Calculated values only: lattice parameter a, density of states near the Fermi level and density of 11 crystals of space group P6/mmm that contain lithium, obtained with GPAW at the PBEsol level. Unlike the other columns, the mean atomic mass needs no calculation, only the formula.

| crystal | mean atomic mass (u) | a (Å) | DOS within 0.2 eV of the Fermi level (states/eV per atom) | density (g/cm³) |
|---|---|---|---|---|
| LiC6 | 11.3 | 4.3095 | 0.158 | 2.230 |
| CaLi5 | 12.5 | 5.9832 | 0.600 | 0.850 |
| Li2Zn | 26.4 | 4.4894 | 0.384 | 2.950 |
| Li2Pd | 40.1 | 4.2118 | 0.241 | 4.851 |
| RbLi4La | 42.0 | 5.2327 | 0.870 | 1.988 |
| LiZn2 | 45.9 | 4.3459 | 0.262 | 5.307 |
| LiRu3Si2 | 61.1 | 5.3644 | 1.057 | 6.584 |
| LiAg2 | 74.2 | 4.6503 | 0.283 | 7.256 |
| LiPt3B | 120.6 | 5.4503 | 0.302 | 14.180 |
| LiAu2 | 133.6 | 4.6788 | 0.262 | 12.824 |
| LiHg2 | 136.0 | 4.8667 | 0.300 | 10.871 |

Of all entries, CaLi5 has the largest lattice parameter a (5.9832 Å) and Li2Pd the smallest (4.2118 Å). Broadly, where the density of states near the Fermi level is higher, the lattice parameter a is larger too. Compare Li2Zn with LiAu2. The density of states near the Fermi level of Li2Zn is 0.384 states/eV per atom, that of LiAu2 0.262 states/eV per atom, and yet the lattice parameter a of Li2Zn (4.4894 Å) is smaller than that of LiAu2 (4.6788 Å). RbLi4La is a further exception: its density of states near the Fermi level of 0.870 states/eV per atom is higher than the 0.302 states/eV per atom of LiPt3B, yet its lattice parameter a, 5.2327 Å, is smaller than that of LiPt3B (5.4503 Å).